The electron affinity, minimum direct gap and ionisation energy of 11 films that contain indium were obtained from r2SCAN calculations run in VASP 6.6.1, and the results are tabulated here. All crystals were taken in structures that had already been relaxed with PBEsol.

| crystal | crystal structure | film | electron affinity (eV) | minimum direct gap (eV) | ionisation energy (eV) |
|---|---|---|---|---|---|
| Ga2In3As2P3(11-20) | R3m | 4.1 Å | 3.59 | 2.2 | 5.6 |
| LiInO2(11-20) | R-3m | 9.5 Å | 3.64 | 2.1 | 5.7 |
| AlInO3(11-20) | R3m | 9.7 Å | 4.02 | 1.9 | 5.9 |
| InAlN2(010) | Pna2_1 | 16.6 Å | 4.02 | 1.8 | 5.8 |
| In2PBr(100) | Pmn2_1 | 8.3 Å | 4.41 | 1.2 | 5.1 |
| Ga2InSbP2(100) | I-4m2 | 8.2 Å | 3.98 | 0.9 | 4.9 |
| InSb(10-10) | – | 12 Å, Sb at the surface | 3.88 | 0.9 | 4.7 |
| GaInBiAs(11-20) | R3m | 8.8 Å | 3.77 | 0.8 | 4.6 |
| In3Sb2As(10-10) | – | 12 Å, As at the surface | 4.19 | 0.8 | 5.0 |
| InTe(101) | I4/mcm | 8.1 Å | 4.00 | 0.7 | 4.3 |
| InN(10-10) | wurtzite | 9.2 Å | 4.77 | 0.5 | 5.3 |

Where the ionisation energy was higher, the minimum direct gap was usually larger too. InN(10-10) and InSb(10-10) went against this. With an ionisation energy of 5.3 eV, InN(10-10) exceeded InSb(10-10), at 4.7 eV, yet the minimum direct gap of InN(10-10) was 0.5 eV and thus smaller than the 0.9 eV of InSb(10-10). No crystal in the table had a minimum direct gap above that of Ga2In3As2P3(11-20), which was 2.2 eV, or below that of InN(10-10), which was 0.5 eV.